**Computed elastic constant C33 and bulk modulus for a set of crystals of three elements**

Using UPET at the PET-MAD-S 1.6 level, we calculated the elastic constant C33 and bulk modulus of 13 crystals of three elements. The results are tabulated below. The mean atomic mass is derived from the formula alone and is included for reference.

```json
[
  {"crystal": "GaBN2 (P3m1)", "C33 (GPa)": 700.6, "bulk modulus (GPa)": 256, "mean atomic mass (u)": 27},
  {"crystal": "MgTi11Si8 (P4/m)", "C33 (GPa)": 187.4, "bulk modulus (GPa)": 125, "mean atomic mass (u)": 39},
  {"crystal": "K4BrCl3 (R-3m)", "C33 (GPa)": 27.6, "bulk modulus (GPa)": 18, "mean atomic mass (u)": 43},
  {"crystal": "ZrSiO (P4/nmm)", "C33 (GPa)": 423.3, "bulk modulus (GPa)": 166, "mean atomic mass (u)": 45},
  {"crystal": "TiNbB (P3m1)", "C33 (GPa)": 263.4, "bulk modulus (GPa)": 142, "mean atomic mass (u)": 51},
  {"crystal": "Zr2Nb3N5 (R-3m)", "C33 (GPa)": 310.3, "bulk modulus (GPa)": 232, "mean atomic mass (u)": 53},
  {"crystal": "LiBiCl6 (R-3)", "C33 (GPa)": 37.5, "bulk modulus (GPa)": 15, "mean atomic mass (u)": 54},
  {"crystal": "Ba2HfO4 (I4/mmm)", "C33 (GPa)": 198.3, "bulk modulus (GPa)": 116, "mean atomic mass (u)": 74},
  {"crystal": "Al3GaSb4 (P-4m2)", "C33 (GPa)": 74.1, "bulk modulus (GPa)": 51, "mean atomic mass (u)": 80},
  {"crystal": "ZnPbS2 (R3m)", "C33 (GPa)": 77.3, "bulk modulus (GPa)": 44, "mean atomic mass (u)": 84},
  {"crystal": "Ta3NbC4 (R-3m)", "C33 (GPa)": 354.7, "bulk modulus (GPa)": 244, "mean atomic mass (u)": 85},
  {"crystal": "WMoSe6 (P4/mmm)", "C33 (GPa)": 172.1, "bulk modulus (GPa)": 76, "mean atomic mass (u)": 94},
  {"crystal": "Cd3Hg5S8 (P3m1)", "C33 (GPa)": 83.9, "bulk modulus (GPa)": 56, "mean atomic mass (u)": 100}
]
```

Of the crystals listed, GaBN2 has the highest elastic constant C33 (700.6 GPa) and K4BrCl3 the lowest (27.6 GPa). Sorting the table by elastic constant C33 shows the bulk modulus generally increasing as well, with some exceptions. For ZrSiO and Zr2Nb3N5 the pattern is reversed: ZrSiO has the higher elastic constant C33 (423.3 GPa vs 310.3 GPa) but the lower bulk modulus (166 GPa vs 232 GPa).